The entries of the following table give the Young's modulus and volume per atom of 18 crystals of three elements, as computed with PET-OMat-S in UPET.

```
crystal    structure  Young's modulus (GPa)  volume per atom (Å³)
Sb2Te2Se          Pm                  18.72                  33.6
Ba4Si7Ge          C2                  69.32                  26.2
Zn4SnS5          R3m                  75.26                  21.5
Rb2WO4        spinel                  44.70                  20.9
Ti2HgSn         Pmmm                  95.91                  19.1
Mg3Fe3As4      P-43m                  70.17                  18.5
ZrNbCu2         Pmma                  72.71                  16.4
TiVW2           P2/m                 145.00                  15.5
NiIr2Si6      I4/mmm                 101.83                  14.8
Al4GaIr5      P4/mmm                 233.40                  13.8
MnNi5Pt6      P4/mmm                 245.76                  13.3
FeNi2Mo       P4/mmm                 236.94                  12.2
Al3GaH12        R-3m                  68.73                  11.9
V2SiN         P4/mmm                 181.10                  11.8
ScAl3N4        P-43m                 214.43                  11.6
Ti3TaO8         Cmmm                 264.19                  11.1
TaW3N4         P-3m1                 516.86                  10.5
MnFe3B4           Pm                 369.49                   8.1
```

Among all entries, the largest volume per atom is found for Sb2Te2Se and the smallest volume per atom for MnFe3B4, with values of 33.6 Å³ and 8.1 Å³ respectively. Sorting the crystals by volume per atom reveals a general tendency for the Young's modulus to be lower where the volume per atom is larger. Comparing Ti2HgSn with Al3GaH12 shows a departure from the tendency: Ti2HgSn has the larger volume per atom (19.1 Å³ versus 11.9 Å³) but the higher Young's modulus (95.91 GPa versus 68.73 GPa). The 3 crystals that contain nitrogen have a mean volume per atom of 11.3 Å³, while the mean for the remaining crystals is 17.1 Å³.